Calculated density of states near the Fermi level, net spin moment per atom and work function of films with (10-10) faces

Listed here are 10 films with (10-10) faces together with their density of states near the Fermi level, net spin moment per atom and work function, each obtained from an LDA calculation in VASP. Before these calculations, the structures were relaxed with PBEsol.

```
crystal             crystal structure                     film  DOS within 0.2 eV of the Fermi level (states/eV per atom)  net moment per atom (μB)  work function (eV)
Ti2Cr2Sb3P(10-10)                   –   14 Å, P at the surface                                                        0.7                       0.5               4.773
Ti2Cr2BiSb3(10-10)                  –  14 Å, Bi at the surface                                                        0.6                       0.6               4.788
FeGe(10-10)                    P6/mmm                   15.6 Å                                                        1.0                       0.6               4.811
MnPdGe(10-10)                       –  10 Å, Pd at the surface                                                        0.5                       1.1               4.828
Ti2Cr2Sb3As(10-10)                  –  14 Å, As at the surface                                                        0.7                       0.6               4.842
MnFeTe2(10-10)                  P-3m1                   10.6 Å                                                        0.8                       1.2               4.844
TiCrSb2(10-10)                  P-3m1                   14.0 Å                                                        0.6                       0.6               4.922
MnPdTe2(10-10)                  P-3m1                   14.3 Å                                                        0.6                       0.9               4.991
MnSe(10-10)                 NiAs type                   13.1 Å                                                        0.9                       1.9               5.003
FePd(10-10)                 NiAs type                    9.3 Å                                                        0.9                       1.6               5.152
```

Where the work function is larger, the net spin moment per atom is mostly larger as well. For TiCrSb2(10-10) (work function 4.922 eV, net spin moment per atom 0.6 μB) and MnPdGe(10-10) (work function 4.828 eV, net spin moment per atom 1.1 μB), the tendency fails: the larger work function belongs to TiCrSb2(10-10), yet its net spin moment per atom is smaller. With work functions of 4.842 eV and 4.844 eV, Ti2Cr2Sb3As(10-10) and MnFeTe2(10-10) are almost alike in this respect, yet their net spin moments per atom of 0.6 μB and 1.2 μB are clearly apart.